# Calculated density, Debye temperature and Poisson's ratio for crystals of space group P-4m2

The table below lists the density, Debye temperature and Poisson's ratio of 7 crystals of space group P-4m2, which I calculated with PET-OMat-S in UPET.

```
crystal     density (g/cm³)  elastic Debye temperature (K)  Poisson's ratio
YGaN2                 5.182                         351.36           0.3684
MgCdS2                3.392                         268.52           0.3460
AgGaS2                4.553                         265.82           0.3352
MnCoPd3Pt3           14.277                         292.73           0.3302
FeNi3PdPt3           14.281                         326.23           0.3233
Sc2Au2GeSn            8.533                         249.66           0.3100
In6Sb5As              5.377                         186.23           0.3031
```

On the whole, the Poisson's ratio is higher where the Debye temperature is higher. I note FeNi3PdPt3 against MgCdS2 as an exception: the Debye temperature is 326.23 K vs. 268.52 K, so the Debye temperature of FeNi3PdPt3 is higher, while its Poisson's ratio, 0.3233, is lower than the 0.3460 I get for MgCdS2. Of all entries, YGaN2 comes out with the highest Debye temperature (351.36 K). The lowest Debye temperature is that of In6Sb5As, at 186.23 K.